### Calculated ionisation energy and band gap for single layers

For 14 single layers, the table gives the ionisation energy and band gap. These values come from calculations with PBE, carried out in VASP.

```
crystal        ionisation energy (eV)  band gap (eV)
ZnPb2O3                         4.108          1.925
Sn4Te3Se                        4.202          0.764
CrIO                            4.771          0.231
GaGeSbSe4                       5.109          0.352
CuTe2Br                         5.190          0.926
SiGe5As3P3                      5.444          1.518
SiGeAsP                         5.558          1.623
BTeCl                           5.672          2.348
BiSb3Te2Se2S2                   5.766          0.950
AlGa2Se2S                       5.946          2.173
InBiS3                          6.495          1.746
InBiBr6                         7.204          2.820
LiScCl4                         7.878          3.121
IO3                             8.089          1.930
```

- The band gap spans from 0.231 eV for CrIO up to 3.121 eV for LiScCl4.
- As a rule, though not a strict one, the crystals with a higher ionisation energy are also those with a larger band gap.
- The tendency does not always hold. For CuTe2Br the ionisation energy is 5.190 eV, for ZnPb2O3 it is 4.108 eV. The band gap of CuTe2Br is 0.926 eV, which is smaller than the 1.925 eV of ZnPb2O3.
- A second exception concerns InBiS3 and BTeCl. InBiS3 has the higher ionisation energy, 6.495 eV against 5.672 eV, yet its band gap is smaller than that of BTeCl, 1.746 eV against 2.348 eV.